For 12 crystals that contain iron, the table gives the formation energy and degree of spin polarisation near the Fermi level as calculated with PBE in VASP. Only the mean atomic mass derives from the formula itself, not from the calculations.

\begin{tabular}{lrrrr}
\hline
crystal & structure & mean atomic mass (u) & formation energy (eV/atom) & degree of spin polarisation (\%) \\
\hline
K2FeAgH6 & P4/mmm & 25 & 0.03 & 81 \\
FeCoPd2 & Pmmm & 82 & 0.00 & 72 \\
FeCo7 & P4/mmm & 59 & 0.02 & 70 \\
FeCoNi3Pt3 & P-4m2 & 110 & -0.12 & 68 \\
FeCoPt2 & Pmmm & 126 & -0.16 & 60 \\
Ca2NbFeO6 & Amm2 & 32 & -2.48 & 46 \\
TaFeN2 & P-6m2 & 66 & -0.45 & 46 \\
Ga2Fe & P4/mmm & 65 & -0.10 & 39 \\
FeMoGe2 & P2\_1 & 74 & -0.06 & 36 \\
CrCd2FePt2 & R3m & 120 & 0.21 & 11 \\
MnFe5Ge2Sn2 & Cm & 72 & -0.04 & 6 \\
MnFeCo2 & P2/m & 57 & 0.06 & 5 \\
\hline
\end{tabular}

The degree of spin polarisation near the Fermi level ranges from 5 % for MnFeCo2 to 81 % for K2FeAgH6. The formation energy and the degree of spin polarisation near the Fermi level show no clear relation in this table.